Band gaps across crystals of space group C2/m

For 9 crystals of space group C2/m, we calculated the band gaps. The calculations used HSE06 and were carried out in the unnamed plane-wave code. Before these calculations, the structures had already been relaxed with r2SCAN. No calculation was needed for the mean atomic mass. The chemical formula fixes it.

\begin{tabular}{lrr}
\hline
crystal & mean atomic mass (u) & band gap (eV) \\
\hline
Nb2O5 & 38.0 & 4.00 \\
Ba6NO3F2 & 77.0 & 0.00 \\
Ga2O3 & 37.5 & 4.18 \\
Si4Ge & 37.0 & 1.09 \\
Mg4NiO5 & 23.6 & 5.27 \\
Ti3TaMn4 & 68.0 & 0.00 \\
Sr2NiTeO6 & 45.8 & 3.87 \\
YSc4N5 & 33.9 & 0.96 \\
Y2Si2O7 & 31.5 & 6.59 \\
\hline
\end{tabular}

Among the crystals, 6 contain oxygen. Their mean band gap is 3.98 eV, compared with 0.68 eV for the others. Look down the table, and a pattern appears. A larger band gap generally goes with a lower mean atomic mass. Compare Nb2O5 with YSc4N5. The band gap is 4.00 eV for Nb2O5 and 0.96 eV for YSc4N5. The mean atomic mass is 38.0 u for Nb2O5 and 33.9 u for YSc4N5. So Nb2O5 has the larger band gap but the higher mean atomic mass.